## Antimony-doped crystals: calculated change in volume per atom and distance to the site's neighbours

The change in volume per atom and distance to the site's neighbours of 14 antimony-doped crystals have been calculated with SevenNet-l3i5+D3(BJ), using SevenNet 0.13.0. The results are collected in the following table.

```
crystal     crystal structure                      defect  change in volume (%)  mean distance to neighbours (Å)
Mo2Se3S                  P3m1  Sb-doped, cell of 24 atoms                 4.099                           2.6987
BaTiO3                   Amm2  Sb-doped, cell of 30 atoms                 0.328                           2.0062
MoSnS4                  P-6m2  Sb-doped, cell of 24 atoms                 0.766                           2.5734
RbLuSe2                  R-3m  Sb-doped, cell of 28 atoms                 1.876                           2.9788
Zn3P2                P4_2/nmc  Sb-doped, cell of 40 atoms                 2.696                           2.6561
WMo3S8                   Pmm2  Sb-doped, cell of 24 atoms                 2.052                           2.7186
Cs2AgBiBr6              Fm-3m  Sb-doped, cell of 40 atoms                -0.764                           2.8026
Ga3InSe2S2               P3m1  Sb-doped, cell of 32 atoms                 0.615                           2.5920
Cu3PS4                 Pmn2_1  Sb-doped, cell of 32 atoms                 2.400                           2.5206
WMoSe2S2                 P3m1  Sb-doped, cell of 24 atoms                 1.302                           2.7315
Si2GeSnO8                Cmmm  Sb-doped, cell of 48 atoms                 1.705                           1.9854
Ga3InTeSe3               P3m1  Sb-doped, cell of 32 atoms                 0.575                           2.6316
Mg6SeS5                  P3m1  Sb-doped, cell of 48 atoms                 0.911                           2.6495
Mo4Te3Se5                P3m1  Sb-doped, cell of 36 atoms                -0.141                           2.7187
```

The largest distance to the site's neighbours in the table is found for Sb-doped RbLuSe2 (2.9788 Å), the smallest for Sb-doped Si2GeSnO8 (1.9854 Å). The values show no evident connection between the distance to the site's neighbours and the change in volume per atom.

Among the crystals, 7 contain selenium. Their mean distance to the site's neighbours is 2.7144 Å, against 2.4661 Å for the remainder. The distance to the site's neighbours is nearly the same for Sb-doped Mo2Se3S (2.6987 Å) and Sb-doped Mo4Te3Se5 (2.7187 Å), but the change in volume per atom differs clearly: 4.099 % against -0.141 %.